**Summary of density of states near the Fermi level, volume per atom and density for crystals of space group Cm that contain tin**

For 9 crystals of space group Cm that contain tin, the density of states near the Fermi level, volume per atom and density were calculated with PBE, using GPAW. The results are given in the table below. PBE usually gives volumes slightly larger than measured, and so densities slightly too low.

\begin{tabular}{lrrr}
\hline
crystal & DOS within 0.2 eV of the Fermi level (states/eV per atom) & volume per atom (Å³) & density (g/cm³) \\
\hline
Ge3Sn5Pb2 & 0.14 & 33.7 & 6.04 \\
SiSnPb & 0.13 & 32.4 & 6.05 \\
TiWSnTe6 & 0.50 & 29.2 & 7.06 \\
Si3GeSn2 & 0.09 & 25.5 & 4.28 \\
Ge7Sn & 0.04 & 25.4 & 5.12 \\
Si3Ge3Sn2 & 0.04 & 25.3 & 4.42 \\
Ga2Pt3Sn2 & 0.41 & 19.6 & 11.63 \\
Ni3Sn3Bi & 0.48 & 19.1 & 9.22 \\
Ga2Co3Sn2 & 0.89 & 16.4 & 8.03 \\
\hline
\end{tabular}

In most cases, a higher density of states near the Fermi level goes together with a higher density. Comparing TiWSnTe6 with Ga2Pt3Sn2 shows an exception. The density of states near the Fermi level of TiWSnTe6 is higher (0.50 states/eV per atom against 0.41 states/eV per atom), while its density is lower (7.06 g/cm³ against 11.63 g/cm³). Taking the 4 crystals that contain germanium as one group, their mean density of states near the Fermi level is 0.08 states/eV per atom. The remaining crystals have a mean of 0.48 states/eV per atom.